A table of crystals that contain fluorine: minimum optical phonon frequency, maximum zone-centre phonon frequency without LO shift, minimum direct gap and electronic permittivity

Using PBE+D4 in VASP, we calculated the minimum optical phonon frequency, maximum zone-centre phonon frequency without LO shift, minimum direct gap and electronic permittivity of 6 crystals that contain fluorine, and the results are collected in the table below.

```
crystal	structure	min. optical phonon at Γ (cm⁻¹)	max. phonon at Γ, no LO shift (cm⁻¹)	minimum direct gap (eV)	electronic relative permittivity
SrF2	fluorite	206.6	278.8	6.9	2.2
NaHF2	R-3m	153.0	1583.4	7.1	1.7
AgHF2	R-3m	107.7	1462.1	1.6	2.4
CsCdF3	cubic perovskite	77.5	358.4	4.2	2.6
RbCdF3	cubic perovskite	60.0	398.1	4.5	2.4
KCdF3	cubic perovskite	-29.8	420.5	4.6	2.3
```

On the whole, crystals with a higher electronic permittivity have a smaller minimum direct gap, though the rule is not strict. The comparison of CsCdF3 with AgHF2 goes against the trend. With 2.6 to 2.4, CsCdF3 has the higher electronic permittivity, but with 4.2 eV to 1.6 eV, its minimum direct gap is the larger of the two. For minimum direct gap, NaHF2 sits at the upper end of the table with 7.1 eV and AgHF2 at the lower end with 1.6 eV. Where only one element changes, going down a group of the periodic table, the minimum direct gap drops each time (KCdF3 4.6 eV, RbCdF3 4.5 eV, CsCdF3 4.2 eV). A negative entry among the phonon frequencies below should be read as an imaginary frequency. Its presence means that this form of the structure is not stable.